**Germanium-doped crystals: computed change in volume per atom and maximum gap near the Fermi level**

Collected here are the change in volume per atom and maximum gap near the Fermi level of 10 germanium-doped crystals, as obtained from r2SCAN calculations in the unnamed plane-wave code.

| crystal | crystal structure | defect | change in volume (%) | max. gap near the Fermi level (eV) |
|---|---|---|---|---|
| Sr2ZnBiP | P2_1/m | Ge-doped, cell of 30 atoms | −1.46 | 0.46 |
| ZnSnP2 | I-42d | Ge-doped, cell of 40 atoms | −1.23 | 1.30 |
| Al2Ga2As3P | P-4m2 | Ge-doped, +0.5% biaxial strain in the (001) plane, cell of 32 atoms | 0.39 | 1.20 |
| CdS | wurtzite | Ge-doped, cell of 48 atoms | 0.68 | 0.63 |
| AlGaInAsP2 | Cm | Ge-doped, cell of 36 atoms | 0.70 | 1.38 |
| CdSiP2 | I-42d | Ge-doped, cell of 32 atoms | 0.70 | 1.60 |
| Cs2SiF6 | Fm-3m | Ge-doped, cell of 36 atoms | 0.80 | 7.63 |
| Al2In2AsP3 | Pmm2 | Ge-doped, cell of 32 atoms | 0.80 | 1.18 |
| Al3InO6 | R3 | Ge-doped, cell of 40 atoms | 1.66 | 3.57 |
| Sc2InN3 | Immm | Ge-doped, cell of 30 atoms | 5.82 | 0.23 |

Within this set, the change in volume per atom and the maximum gap near the Fermi level do not follow each other in any clear way.